For 9 crystals of space group C222, the density, mean nearest-neighbour distance and lattice parameter c were computed with PBE. The program used was ABINIT. The table summarises the results.

| crystal | density (g/cm³) | mean nearest-neighbour distance (Å) | c (Å) |
|---|---|---|---|
| Ti2NbGe6 | 7.09 | 2.6811 | 6.825 |
| W2MoSi6 | 8.58 | 2.5726 | 6.633 |
| Ge2SnO6 | 3.57 | 1.7666 | 6.158 |
| Ti2CO6 | 2.45 | 1.5749 | 5.772 |
| Si2GeO6 | 2.80 | 1.6353 | 5.688 |
| ZrHfTi2O8 | 5.24 | 1.9975 | 5.536 |
| HfGe2SnO8 | 6.30 | 1.9404 | 5.488 |
| TiC2O6 | 2.68 | 1.4257 | 5.387 |
| GeC2O6 | 3.32 | 1.4273 | 5.175 |

Of the crystals in the table, Ti2NbGe6 has the largest lattice parameter c, 6.825 Å, and GeC2O6 has the smallest, 5.175 Å. In most cases, a crystal whose mean nearest-neighbour distance is larger also has a lattice parameter c that is larger. Not every crystal fits this picture. For HfGe2SnO8 the mean nearest-neighbour distance is 1.9404 Å, which is larger than the 1.5749 Å of Ti2CO6, but for Ti2CO6 the lattice parameter c is 5.772 Å, and that of HfGe2SnO8, 5.488 Å, is smaller. A further exception concerns ZrHfTi2O8 and Ge2SnO6: ZrHfTi2O8 has the larger mean nearest-neighbour distance (1.9975 Å against 1.7666 Å), yet its lattice parameter c is smaller than that of Ge2SnO6 (5.536 Å against 6.158 Å). Averaged over the 3 crystals that contain carbon, the lattice parameter c comes to 5.445 Å, compared with 6.055 Å for the others.

It is worth knowing that volumes from PBE tend to be slightly larger than measured values. As a result, the densities come out slightly too low.